The table below lists density of states near the Fermi level and Fermi velocity for 11 crystals of three elements. All values were calculated with WC in SIESTA. Before these calculations, the structures were relaxed with PBEsol.

```
crystal            DOS within 0.2 eV of the Fermi level (states/eV per atom)  mean Fermi velocity (×10⁵ m/s)
CdSnTe2 (R-3m)                                                         0.261                            6.59
MnCo2Si (Heusler)                                                      0.301                            5.15
VMoC (P3m1)                                                            0.473                            4.71
MnNi2Sb (Heusler)                                                      0.549                            4.42
AlCoCu (I4mm)                                                          0.519                            3.62
CoNiPd2 (Pmm2)                                                         1.042                            2.98
FeNi2Pt (Cmmm)                                                         1.029                            2.80
Co2RhW (P4/mmm)                                                        0.761                            2.72
Fe2CoNi (P4/mmm)                                                       1.156                            2.39
MnFe2Co (P4/mmm)                                                       1.015                            2.15
NiCu2Ru (P4/mmm)                                                       1.361                            2.15
```

The density of states near the Fermi level of NiCu2Ru is the highest in the set (1.361 states/eV per atom). The density of states near the Fermi level of CdSnTe2 is the lowest (0.261 states/eV per atom). Sorting by density of states near the Fermi level roughly reverses the order by Fermi velocity. A higher density of states near the Fermi level mostly means a lower Fermi velocity.

Compare CoNiPd2 and Co2RhW. Density of states near the Fermi level: 1.042 states/eV per atom and 0.761 states/eV per atom. Fermi velocity: 2.98 ×10⁵ m/s and 2.72 ×10⁵ m/s. So CoNiPd2 has the higher density of states near the Fermi level but the higher Fermi velocity. For crystals that contain nickel (5 of them), the average density of states near the Fermi level is 1.027 states/eV per atom. For the others it is 0.555 states/eV per atom.